## Surface energy, minimum direct gap, electron affinity and ionisation energy across films that contain germanium

Below are 16 films that contain germanium. The surface energy, minimum direct gap, electron affinity and ionisation energy shown for them are PBE results from VASP 6.6.1.

| crystal | crystal structure | film | surface energy (J/m²) | minimum direct gap (eV) | electron affinity (eV) | ionisation energy (eV) |
|---|---|---|---|---|---|---|
| GeO2(100) | rutile | 20.1 Å | 0.8 | 1.52 | 6.683 | 8.2 |
| Ge2SnTe2Se(11-20) | P3m1 | 8.5 Å | 0.2 | 0.86 | 4.050 | 4.8 |
| Ge2N2O(110) | Imm2 | 5.9 Å | 1.4 | 1.77 | 5.035 | 6.4 |
| GeSn4Te4Se(11-20) | R3m | 8.8 Å | 0.2 | 0.75 | 3.987 | 4.6 |
| TiGeO4(010) | Cmmm | 16.3 Å | 0.8 | 1.04 | 6.558 | 7.6 |
| Si2GeC(100) | Pmn2_1 | 8.6 Å | 1.0 | 0.77 | 4.351 | 4.7 |
| GeSn2Te2Se(010) | P2_1/m | 6.5 Å | 0.3 | 0.79 | 4.042 | 4.6 |
| GePb2C(11-20) | R3m | 4.1 Å | 0.4 | 0.51 | 3.926 | 4.4 |
| Ge2TeS(010) | Cm | 6.1 Å | 0.3 | 1.02 | 4.204 | 5.0 |
| Si2GeSnC2(11-20) | P3m1 | 7.1 Å | 0.8 | 0.15 | 4.201 | 4.3 |
| ZnGeAs2(110) | I-42d | 4.1 Å | 0.5 | 1.07 | 4.361 | 5.4 |
| GePbSe2(110) | P4/mmm | 9.0 Å | 0.1 | 0.54 | 3.921 | 4.5 |
| ZnGeSeC(11-20) | R3m | 7.1 Å | 0.5 | 0.85 | 4.270 | 4.9 |
| GeSn4C3(11-20) | R3m | 3.8 Å | 0.7 | 0.64 | 4.188 | 4.8 |
| Mg2GeSe3(11-20) | P-3m1 | 7.9 Å | 0.4 | 1.22 | 3.649 | 4.9 |
| MgGeP2(110) | I-42d | 6.2 Å | 0.7 | 0.61 | 4.680 | 5.3 |

Put the minimum direct gap next to the ionisation energy. Where the minimum direct gap is larger, the ionisation energy is mostly higher as well. Compare Ge2SnTe2Se(11-20) with MgGeP2(110). The minimum direct gap is 0.86 eV for Ge2SnTe2Se(11-20) and 0.61 eV for MgGeP2(110). The ionisation energy is 4.8 eV for Ge2SnTe2Se(11-20) and 5.3 eV for MgGeP2(110). So here the trend breaks, since the ionisation energy of Ge2SnTe2Se(11-20) is lower.